### Minimum direct gap, maximum zone-centre phonon frequency without LO shift and density of crystals with the rock-salt structure

The minimum direct gap, maximum zone-centre phonon frequency without LO shift and density below are computed values. We got them with PBE+SOC in SIESTA, for 7 crystals with the rock-salt structure. The mean atomic mass isn't a calculated result. It follows straight from the formula.

```
crystal  mean atomic mass (u)  minimum direct gap (eV)  max. phonon at Γ, no LO shift (cm⁻¹)  density (g/cm³)
AgCl                     71.7                     3.01                                 98.69              5.3
SrO                      51.8                     3.38                                207.89              4.9
NaBr                     51.4                     4.05                                138.51              3.1
MgO                      20.2                     4.21                                372.23              3.4
NaH                      12.0                     4.64                                544.10              1.4
NaCl                     29.2                     5.01                                174.84              2.1
NaF                      21.0                     6.00                                235.91              2.7
```

The minimum direct gap and the density mostly pull in opposite directions. The crystals with the larger minimum direct gap tend to have the lower density. But look at NaF and NaH. NaF has the larger minimum direct gap, 6.00 eV against 4.64 eV. Yet its density is higher: 2.7 g/cm³ against 1.4 g/cm³. For the minimum direct gap, the two ends are NaF at 6.00 eV and AgCl at 3.01 eV. Look at NaF 6.00 eV, NaCl 5.01 eV, NaBr 4.05 eV. One element walking down its group. The minimum direct gap keeps going down.